**Crystals that contain germanium: effective electron mass and band gap**

This table gives calculated values of the effective electron mass and band gap for 11 crystals that contain germanium. The calculations used MGGAC as implemented in VASP. The calculations start from structures that had already been relaxed with HSE06. The column for mean atomic mass is derived from the formula rather than from the calculations. These calculations say nothing about whether each crystal can be made, and some of the crystals exist only on paper.

```
crystal              mean atomic mass (u)  electron mass (mₑ)  band gap (eV)
Sc2GeSnO7 (Cm)                      35.75                0.51           4.71
Zn4SiGeO8 (I-4)                     35.02                0.32           3.15
MgAg2GeSe2S2 (Fmm2)                 66.84                0.23           1.40
Cd4SiGeO8 (P2/m)                    48.45                0.22           1.71
Ge2Bi2Se5 (Cm)                     106.45                0.21           0.81
SrGe2PbO6 (Fm-3m)                   53.61                0.20           0.59
SrGe2PbO6 (R-3m)                    53.61                0.20           0.83
ZnAg2GeSe2S2 (Fmm2)                 71.98                0.18           1.04
MgGe2SeS2 (I4/mmm)                  52.11                0.18           0.85
CdAg2GeSe2S2 (Fmm2)                 77.86                0.17           1.11
Ag2HgGeSe2S2 (Fmm2)                 88.88                0.13           0.78
```

As a rule, the crystals with the larger band gap are also those whose effective electron mass is larger. CdAg2GeSe2S2 and Ge2Bi2Se5 go against this tendency. The band gap of CdAg2GeSe2S2 is larger (1.11 eV against 0.81 eV), while its effective electron mass is smaller: 0.17 mₑ against 0.21 mₑ. Likewise, the effective electron mass of ZnAg2GeSe2S2 is smaller than that of SrGe2PbO6 (Fm-3m) (0.18 mₑ and 0.20 mₑ), even though ZnAg2GeSe2S2 has a larger band gap (1.04 eV and 0.59 eV). Taking the 6 crystals that contain selenium as a group, their mean band gap is 1.00 eV. The remaining crystals average 2.20 eV.